**Calculated values of bulk modulus, mean nearest-neighbour distance and shear modulus for crystals of two elements**

For 15 crystals of two elements, the bulk modulus, mean nearest-neighbour distance and shear modulus were calculated with SevenNet-l3i5, using SevenNet. The results are collected in the following table.

| crystal | structure | bulk modulus (GPa) | mean nearest-neighbour distance (Å) | shear modulus (GPa) |
|---|---|---|---|---|
| Te3Se5 | Pm-3m | 71 | 2.970 | 5 |
| Ta6Nb | C2/m | 194 | 2.869 | 19 |
| Zr5Se4 | I4/m | 69 | 2.773 | 32 |
| Al6Co | I4/mmm | 106 | 2.664 | 28 |
| Sn9C | I-4 | 45 | 2.574 | 9 |
| CoCu | Cmmm | 203 | 2.513 | 64 |
| Ni3Pd | P2_1/m | 183 | 2.487 | 62 |
| Co6Cu | R-3m | 156 | 2.477 | 72 |
| Co4Pd | Cmcm | 210 | 2.414 | 53 |
| InN | NiAs type | 175 | 2.387 | 37 |
| LuN | rock salt | 178 | 2.377 | 127 |
| Ge7C | Amm2 | 64 | 2.245 | 19 |
| CoF2 | P4_2/mnm | 94 | 2.054 | 26 |
| Co2O3 | R-3c | 437 | 1.932 | 55 |
| BN | wurtzite | 380 | 1.567 | 278 |

The shear modulus and the bulk modulus went largely together: a higher shear modulus usually came with a higher bulk modulus. One exception was Co6Cu: its shear modulus was higher than that of Ta6Nb (72 GPa against 19 GPa), yet its bulk modulus, 156 GPa, was lower than the 194 GPa of Ta6Nb. The highest shear modulus in the table was that of BN, 278 GPa, and the lowest was that of Te3Se5, 5 GPa.